Distance to the site's neighbours and density of states near the Fermi level for molybdenum-doped crystals

The table below lists the distance to the site's neighbours and density of states near the Fermi level of 13 molybdenum-doped crystals, calculated at the PBEsol level with GPAW 26.7.0.

```
crystal   crystal structure                                                                defect  mean distance to neighbours (Å)  DOS within 0.4 eV of the Fermi level (states/eV per atom)
WSi2                 I4/mmm   Mo-doped, −3.6% biaxial strain in the (001) plane, cell of 27 atoms                             2.57                                                      0.156
TaVBe2B2              P-6m2                                            Mo-doped, cell of 24 atoms                             2.38                                                      0.185
WSiGe                  I4mm                                            Mo-doped, cell of 27 atoms                             2.66                                                      0.196
TaNbP2                P-6m2                                            Mo-doped, cell of 36 atoms                             2.49                                                      0.223
Hf2TiC3               P-3m1                                            Mo-doped, cell of 24 atoms                             2.20                                                      0.237
WGe2                 I4/mmm                                            Mo-doped, cell of 27 atoms                             2.70                                                      0.268
Ta2C              CdI2 type                                            Mo-doped, cell of 27 atoms                             2.14                                                      0.303
TiNbAlC               P-3m1                                            Mo-doped, cell of 32 atoms                             2.10                                                      0.368
VC                rock salt                                            Mo-doped, cell of 32 atoms                             2.11                                                      0.553
Hf2S               P6_3/mmc                                            Mo-doped, cell of 24 atoms                             2.47                                                      0.572
Ta5Si3             P6_3/mcm                                            Mo-doped, cell of 32 atoms                             2.60                                                      0.618
Ti                      hcp  Mo-doped, +1.6% biaxial strain in the (0001) plane, cell of 36 atoms                             2.87                                                      1.266
NbCo2           cubic Laves                                            Mo-doped, cell of 24 atoms                             2.76                                                      1.552
```

The density of states near the Fermi level ranges from 0.156 states/eV per atom for Mo-doped WSi2 to 1.552 states/eV per atom for Mo-doped NbCo2. For this set of crystals, knowing the density of states near the Fermi level gives little guide to the distance to the site's neighbours.